### Overview of band gaps in crystals that contain fluorine

The values of band gaps shown here for 9 crystals that contain fluorine come from LAK calculations carried out in VASP. The crystal structures were relaxed beforehand with PBE. The mean atomic mass depends only on the formula, so it is not an outcome of the calculations.

```
crystal	structure	mean atomic mass (u)	band gap (eV)
CuSnPF	P4/mmm	58.06	0.000
YTeF	P4/nmm	78.50	0.981
LiFeF4	Cmmm	23.13	2.153
SrPbF4	R-3m	61.80	4.939
Ca2PbF6	P-3m1	44.59	5.175
LiScF4	R-3m	21.31	6.738
BaLiGaF6	P-31c	36.44	6.775
CaMgF4	Cmmm	23.40	7.173
Na2LiF3	P-3m1	18.32	7.212
```

On the whole, crystals with a larger band gap have a lower mean atomic mass, though the trend is not strict. This does not hold for Ca2PbF6 and LiFeF4. The band gap of Ca2PbF6 is larger (5.175 eV against 2.153 eV), but its mean atomic mass of 44.59 u is higher than the 23.13 u of LiFeF4.